### Results for crystals that contain aluminium: minimum direct gaps

Calculations with LDA in CP2K 2026.2 yield the minimum direct gaps of 13 crystals that contain aluminium, which the table collects. The crystal structures had been relaxed beforehand with rVV10. Mean atomic masses are given by the formula of each crystal and are not calculated results.

```
crystal    structure  mean atomic mass (u)  minimum direct gap (eV)
AlB2Sb3         Amm2                    69                      0.6
AlB2As3         Amm2                    46                      0.8
AlB3N4          C2/m                    14                      2.6
AlGa2B2N5       Imm2                    26                      2.9
AlGaBN3         Amm2                    25                      2.2
AlB2N3           R32                    15                      2.1
AlB3P4          Amm2                    23                      0.6
AlB3N4           R3m                    14                      0.4
AlBN2           Amm2                    16                      2.8
AlB2P3          Amm2                    24                      0.9
AlB2N3          Amm2                    15                      2.6
Al4B4PN7          Pm                    18                      1.0
AlB3N4          Amm2                    14                      2.7
```

The largest minimum direct gap in the table belongs to AlGa2B2N5, the smallest minimum direct gap to AlB3N4 (R3m). Between minimum direct gap and mean atomic mass, the values in the table reveal no clear connection. The 9 crystals that contain nitrogen have a mean minimum direct gap of 2.1 eV, the others one of 0.7 eV.